In the table below, 11 crystals of three elements are listed together with their minimum direct gaps, which were calculated with WC using FLEUR. Relaxation of the crystal structures had been carried out with HSE06 in advance. The values of the mean atomic mass follow directly from the chemical formula and are not calculated results.

```
crystal	structure	minimum direct gap (eV)	mean atomic mass (u)
Ca2GeO4	I4/mmm	3.8	30.97
LiNbO3	R3c	3.7	29.57
SrCaO2	P4/mmm	3.3	39.92
SrMgO2	P4/mmm	2.0	35.98
MgGeP2	I-42d	1.3	39.72
AuIrS2	R-3m	1.3	113.33
BaBiO3	R-3	1.3	78.86
InAgO2	R-3m	1.0	63.67
HgPbS2	P-4m2	0.9	117.98
CdGeP2	I-42d	0.7	61.75
Li9BiSb2	Immm	0.7	42.91
```

The mean minimum direct gap is 2.5 eV among the 6 crystals that contain oxygen and 1.0 eV among those that do not. As a rule, the crystals with the larger minimum direct gap are those with the lower mean atomic mass. This does not hold for AuIrS2 and Li9BiSb2. The minimum direct gap of AuIrS2 is larger (1.3 eV against 0.7 eV), but its mean atomic mass is higher (113.33 u against 42.91 u).